The table below lists 14 crystals that contain zinc with their density of states near the Fermi level and formation energy, all calculated with PBEsol in VASP.

| crystal | DOS within 0.2 eV of the Fermi level (states/eV per atom) | formation energy (eV/atom) |
|---|---|---|
| Cs2Zn3GeAs4 (C222) | 0.132 | −0.317 |
| ZnCdO2 (Pmmn) | 0.129 | −1.191 |
| CaZn2 (P6/mmm) | 0.664 | −0.251 |
| Zn3Mo (Cu3Au type) | 0.253 | −0.048 |
| ZnCu2 (Cmcm) | 0.259 | −0.082 |
| ZnSn5BiAsP2 (Amm2) | 0.439 | 0.137 |
| Zn3SiO (Imma) | 0.214 | −0.223 |
| ZnIn2GeO6 (P4/mmm) | 0.179 | −1.067 |
| Nb6ZnNi (Pm-3) | 1.392 | −0.035 |
| ScZn2Te3H (P-6m2) | 0.151 | −0.473 |
| ZnCoSn2S4 (P4/mmm) | 0.567 | −0.158 |
| LaZnNi4 (P-6m2) | 0.712 | −0.327 |
| ZnPbTeSe (R3m) | 0.106 | −0.315 |
| MgZnAg2H6 (Fm-3m) | 0.070 | 0.435 |

The highest density of states near the Fermi level in the table belongs to Nb6ZnNi (1.392 states/eV per atom), and the lowest to MgZnAg2H6 (0.070 states/eV per atom). The formation energy and the density of states near the Fermi level appear unrelated in this table, at least in any clear way.